## Computed density of states near the Fermi level and defect formation energy of zirconium interstitials

The following table holds the density of states near the Fermi level and defect formation energy of 6 zirconium interstitials. All values come from calculations with PBEsol in GPAW 26.7.0.

| crystal | crystal structure | defect | DOS within 0.4 eV of the Fermi level (states/eV per atom) | defect formation energy (eV) |
|---|---|---|---|---|
| ZrGeSb | P4/nmm | Zr interstitial, cell of 25 atoms | 0.311 | 2.075 |
| ZrP2 | Pnma | Zr interstitial, cell of 25 atoms | 0.355 | 8.115 |
| Zr2InC | P6_3/mmc | Zr interstitial, cell of 33 atoms | 0.424 | 3.717 |
| ZrTiSeC | R3m | Zr interstitial, cell of 29 atoms | 0.446 | 6.106 |
| ZrCuSi2 | P4/nmm | Zr interstitial, cell of 33 atoms | 0.282 | 2.189 |
| ZrPtGe2 | Pmn2_1 | Zr interstitial, cell of 33 atoms | 0.427 | 1.060 |

The Zr interstitial in ZrP2 gives the highest defect formation energy, 8.115 eV. At the other end, the Zr interstitial in ZrPtGe2 gives 1.060 eV. We find no clear connection between the defect formation energy and the density of states near the Fermi level here. We treat all defects as neutral and compute their energies for atoms exchanged with the pure elements.